**The mean nearest-neighbour distance and density of crystals of two elements**

VASP 6.6.1 was used with r2SCAN to calculate the mean nearest-neighbour distance and density of 6 crystals of two elements. The table gives the results. The mean atomic mass was worked out from the formula. The calculations did not produce it.

```
crystal   structure  mean atomic mass (u)  mean nearest-neighbour distance (Å)  density (g/cm³)
VIr3     Cu3Au type                 156.9                               2.6984            18.75
BaSn3      P6_3/mmc                 123.4                               3.2075             6.31
TiTa          P-3m1                 114.4                               2.8828            10.61
Cu2Pt         P-3m1                 107.4                               2.5523            13.67
TiNb        WC type                  70.4                               2.9128             6.54
TiNb           Pmmn                  70.4                               2.7590             6.52
```

The mean nearest-neighbour distance is largest for BaSn3 and smallest for Cu2Pt. The values are 3.2075 Å and 2.5523 Å. The mean nearest-neighbour distance tends to fall as the density rises. It is mostly smaller where the density is higher. VIr3 and Cu2Pt break the tendency. With 18.75 g/cm³, the density of VIr3 is higher than the 13.67 g/cm³ of Cu2Pt. Its mean nearest-neighbour distance, 2.6984 Å, is larger than the 2.5523 Å of Cu2Pt.